## Effective electron mass and minimum direct gap across a set of single layers that contain sulfur

I ran PBE calculations in CP2K for 7 single layers that contain sulfur, and the table gives the resulting effective electron mass and minimum direct gap. The crystal structures had been relaxed with r2SCAN+D3(BJ) before these calculations.

| crystal | electron mass (mₑ) | minimum direct gap (eV) |
|---|---|---|
| W3SeS5 | 0.3 | 1.82 |
| W2MoS6 | 0.3 | 1.66 |
| WMoS4 | 0.4 | 1.77 |
| WMoSe2S2 | 0.4 | 1.62 |
| WMoSeS3 | 0.4 | 1.72 |
| WMo2Se3S3 | 0.5 | 1.61 |
| Hf2TiS6 | 0.5 | 0.67 |

The minimum direct gap and the effective electron mass tended to move in opposite directions: where the minimum direct gap was larger, the effective electron mass was mostly smaller. This did not hold for WMoS4 compared with W2MoS6. With a larger minimum direct gap of 1.77 eV against 1.66 eV, WMoS4 still had a larger effective electron mass, 0.4 mₑ against 0.3 mₑ. W3SeS5 had the largest minimum direct gap in the table (1.82 eV), and Hf2TiS6 had the smallest minimum direct gap (0.67 eV).